Results for crystals that contain gallium: densities

The table gives densities of 9 crystals that contain gallium. These are calculated values, obtained with PBEsol in the unnamed plane-wave code. Mean atomic mass is included for reference. It is derived from the formula alone.

| crystal | density (g/cm³) | mean atomic mass (u) |
|---|---|---|
| GaTlTeSe (Ima2) | 7.252 | 120.17 |
| Ga3In2As3N2 (C2) | 5.995 | 69.16 |
| YGaPt2 (P6_3/mmc) | 12.482 | 137.20 |
| Ga2Ge (I4/mcm) | 6.226 | 70.69 |
| AlGa3Sb2N2 (Cm) | 5.751 | 63.46 |
| Li2Ga (Cmcm) | 3.093 | 27.87 |
| GaAlP2 (Cm) | 3.198 | 39.66 |
| GaInTe3 (P6_3/mmc) | 5.993 | 113.47 |
| ScGaIn2O6 (R3) | 6.314 | 44.03 |

The density ranges from 3.093 g/cm³ for Li2Ga to 12.482 g/cm³ for YGaPt2. The trend is positive. Crystals whose mean atomic mass is higher usually show a higher density.

The trend fails for GaInTe3 and ScGaIn2O6. Of the two, GaInTe3 has the higher mean atomic mass, at 113.47 u against 44.03 u. Yet its density of 5.993 g/cm³ is lower than the 6.314 g/cm³ of ScGaIn2O6. The volume per atom of GaInTe3 is 31.4 Å³. For ScGaIn2O6 it is 11.6 Å³. This is why GaInTe3 is less dense, even with heavier atoms. Density equals mean atomic mass divided by volume per atom.